Crystals that contain gallium: shear modulus, formation energy, density and bulk modulus

The table lists shear modulus, formation energy, density and bulk modulus for 12 crystals that contain gallium, calculated with PET-OMat-S in UPET 0.3.1. Not all of the crystals listed are necessarily obtainable, and calculations of this kind cannot decide this. Some exist only on paper.

```
crystal      structure  shear modulus (GPa)  formation energy (eV/atom)  density (g/cm³)  bulk modulus (GPa)
AlGa2B3N6         P31m                124.3                     -0.6374            4.525                 232
Sc2AlGaN4         Pmmm                146.0                     -1.1841            4.793                 200
AlGa2In3N6        C2/m                 85.6                     -0.0124            7.363                 179
GaCo         CsCl type                 58.4                     -0.2691            8.918                 171
Nb4AlGaC2        P-3m1                 97.3                     -0.5422            6.905                 167
Al2GaIn9N12       P31m                 61.4                     -0.1860            6.198                 129
Al4Ga4P3N5       I-42m                 68.2                     -0.6105            4.005                 124
Al2Ga3In3P8       P3m1                 39.0                     -0.3669            3.877                  69
AlGa2As3            R3                 38.8                     -0.3767            4.565                  62
Ga2In4As5N          C2                 29.5                     -0.1476            5.492                  58
GaIn3Sb3N           Pm                 17.5                      0.0543            5.741                  44
Li2AlGaTe4          Pc                 13.6                     -0.6831            4.199                  27
```

The shear modulus is highest for Sc2AlGaN4 (146.0 GPa) and lowest for Li2AlGaTe4 (13.6 GPa). Where the bulk modulus is higher, the shear modulus is mostly higher as well.

An exception is GaCo: its bulk modulus is higher than that of Al4Ga4P3N5 (171 GPa against 124 GPa), but its shear modulus is lower (58.4 GPa against 68.2 GPa). Among the 9 crystals that contain aluminium, the shear modulus averages 74.9 GPa. The other crystals average 35.1 GPa.